# Outward shift of the neighbours, maximum shift of a host atom, maximum gap near the Fermi level and defect formation energy in a set of gallium vacancies in crystals that contain nitrogen

I calculated the outward shift of the neighbours, maximum shift of a host atom, maximum gap near the Fermi level and defect formation energy of 14 gallium vacancies in crystals that contain nitrogen with PBEsol in VASP and list the results in the table below.

\begin{tabular}{lrrrrrr}
\hline
crystal & crystal structure & defect & mean outward shift of neighbours (Å) & max. shift of a host atom (Å) & max. gap near the Fermi level (eV) & defect formation energy (eV) \\
\hline
GaAlN2 & P-4m2 & Ga vacancy, cell of 31 atoms & 0.171 & 0.171 & 2.131 & 7.61 \\
GaAl3N4 & C222 & Ga vacancy, −2.4\% biaxial strain in the (110) plane, cell of 31 atoms & 0.130 & 0.131 & 1.944 & 7.61 \\
AlGa2N3 & Imm2 & Ga vacancy, cell of 29 atoms & 0.185 & 0.188 & 1.840 & 7.58 \\
GaInN2 & Pmc2\_1 & Ga vacancy, cell of 31 atoms & 0.252 & 0.299 & 0.340 & 7.58 \\
AlGa5N6 & Cm & Ga vacancy (site 4 of 5), cell of 35 atoms & 0.187 & 0.200 & 1.623 & 7.56 \\
GaN & wurtzite & Ga vacancy, cell of 35 atoms & 0.184 & 0.212 & 1.381 & 7.54 \\
Al4GaN5 & R3m & Ga vacancy, cell of 39 atoms & 0.165 & 0.208 & 1.456 & 7.53 \\
Ga5InN6 & Cm & Ga vacancy (site 5 of 5), cell of 35 atoms & 0.196 & 0.285 & 0.791 & 7.51 \\
ScGaInN3 & Imm2 & Ga vacancy, −2.4\% biaxial strain in the (001) plane, cell of 29 atoms & 0.372 & 0.385 & 0.998 & 7.47 \\
Ga2CdGeN4 & I-4 & Ga vacancy (site 1 of 2), cell of 31 atoms & 0.339 & 0.340 & 0.440 & 6.95 \\
Sc2GaN3 & P3m1 & Ga vacancy (site 1 of 2), cell of 35 atoms & 0.526 & 0.623 & 1.098 & 6.58 \\
ScGaN2 & Imma & Ga vacancy (site 1 of 2), cell of 31 atoms & 0.100 & 0.226 & 0.808 & 5.73 \\
Sc3Ga2N5 & C2/m & Ga vacancy, cell of 29 atoms & 0.158 & 0.212 & 1.349 & 5.23 \\
Sc3AlGaN5 & I4mm & Ga vacancy, cell of 49 atoms & 0.220 & 0.260 & 0.254 & 3.82 \\
\hline
\end{tabular}

- In general, the maximum shift of a host atom is larger where the outward shift of the neighbours is larger, although the trend is not strict.
- Compare the Ga vacancy in AlGa2N3 and the Ga vacancy in ScGaN2. The outward shift of the neighbours of the Ga vacancy in AlGa2N3 is larger (0.185 Å against 0.100 Å), but its maximum shift of a host atom is smaller (0.188 Å against 0.226 Å), contrary to the tendency.
- I find another exception in the Ga vacancy in AlGa5N6 and the Ga vacancy in Sc3Ga2N5. With 0.187 Å against 0.158 Å, the Ga vacancy in AlGa5N6 has the larger outward shift of the neighbours, but its maximum shift of a host atom is smaller than that of the Ga vacancy in Sc3Ga2N5, at 0.200 Å compared with 0.212 Å.

The defects are treated as neutral, and each energy assumes that atoms are exchanged with the pure elements.